## Table of minimum optical phonon frequency, minimum direct gap, electronic permittivity and lattice parameter a for crystals of space group P4mm

Listed are 9 crystals of space group P4mm. For each, minimum optical phonon frequency, minimum direct gap, electronic permittivity and lattice parameter a were calculated with PBE+D3(BJ), using VASP 6.6.1.

```
crystal    min. optical phonon at Γ (cm⁻¹)  minimum direct gap (eV)  electronic relative permittivity  a (Å)
Li2ICl                               114.4                     4.74                             3.489  4.611
MgGeO3                               -64.4                     2.41                             3.724  3.493
LuScCl2O2                             53.7                     4.24                             4.369  3.639
LiSbO2                               250.8                     1.56                             5.718  3.797
CaSnO2                               162.3                     1.75                             5.726  3.982
AlBiO3                                38.1                     2.48                             5.788  3.640
LiAsO2                              -102.9                     1.56                             6.946  3.641
SrSnO2                               143.2                     1.24                             7.872  4.196
Sb2IBrO2                             -27.0                     1.64                             8.266  3.846
```

Crystals with a larger minimum direct gap tend to have a lower electronic permittivity. AlBiO3 and LiSbO2 do not follow this tendency. The minimum direct gap of AlBiO3 is larger (2.48 eV vs. 1.56 eV), yet its electronic permittivity is higher than that of LiSbO2 (5.788 vs. 5.718). The highest electronic permittivity in the table is that of Sb2IBrO2 (8.266), the lowest that of Li2ICl (3.489). Negative values in the phonon frequency table denote imaginary frequencies. A structure with an imaginary frequency is not stable in the given form.